Below are 16 sheets that contain vanadium. For each, the layer spacing, work function and maximum atomic spin moment were calculated with PBE+D3(BJ), using GPAW 26.7.0.

```
crystal                            form  layer spacing (Å)  work function (eV)  max. spin moment of an atom (μB)
VAlSe4                         2 layers              5.917                5.60                              0.23
VSbSe4                         2 layers              5.690                5.31                              0.55
VTe2                           5 layers              6.406                4.60                              0.69
HfVSe4                         2 layers              5.984                5.37                              1.19
VPtTe2Se2                      2 layers              5.893                4.59                              0.92
TiVS4                          2 layers              5.592                5.64                              0.46
VCl3                           2 layers              5.810                5.87                              1.79
VSe2                           3 layers              5.997                5.01                              0.43
VPt3Se8                        2 layers              5.063                5.20                              1.44
VS2        turned 180°, S over a hollow              5.694                5.99                              0.78
HfTaVSe6                       2 layers              6.053                5.09                              1.48
VSn2S6                         2 layers              5.627                5.91                              1.01
VTeSe                          4 layers              6.372                4.79                              0.83
Hf2VS6                         2 layers              5.696                5.91                              0.98
NbVSe4                         2 layers              6.043                4.99                              0.96
TaVTe4                         2 layers              6.558                4.50                              1.27
```

Crystals with a larger layer spacing tend to have a smaller work function. The rule is not strict. Compare VCl3 and VPt3Se8. The layer spacing of VCl3 is larger, at 5.810 Å against 5.063 Å. Yet its work function is larger: 5.87 eV against 5.20 eV. Consider the 4 crystals that contain tellurium. Their mean layer spacing is 6.307 Å. The remaining crystals average 5.764 Å. The layer spacing spans a range from 5.063 Å for VPt3Se8 to 6.558 Å for TaVTe4.